# Electron affinity, band gap and ionisation energy of films with (110) faces

This table holds calculated values of the electron affinity, band gap and ionisation energy for 8 films with (110) faces. The calculations were done in GPAW at the PBE0@PBE level. Before these calculations, the structures were relaxed with a different method, PBEsol.

```
crystal,crystal structure,film,electron affinity (eV),band gap (eV),ionisation energy (eV)
HfSiO4(110),I4_1/amd,11.6 Å,2.4,7.16,9.585
SrF2(110),fluorite,10.2 Å,0.5,8.16,8.644
SiS2(110),I-42d,11.4 Å,3.6,4.27,7.872
AlP(110),zinc blende,13.6 Å,4.2,2.36,6.548
GaP(110),–,"10 Å, P at the surface",3.9,2.22,6.088
CsI(110),CsCl type,15.9 Å,0.9,5.17,6.026
In2AsP(110),–,"8 Å, As at the surface",3.2,2.44,5.646
SiGe(110),zinc blende,"5.9 Å, H-capped",2.6,2.82,5.404
```

Crystals with a larger electron affinity mostly have a smaller band gap, although this is a tendency rather than a strict rule. Not every pair follows this. Although HfSiO4(110) has a larger electron affinity than CsI(110) (2.4 eV against 0.9 eV), its band gap is larger (7.16 eV against 5.17 eV). For the 3 crystals that contain phosphorus, the mean band gap comes to 2.34 eV. The remaining crystals average 5.52 eV.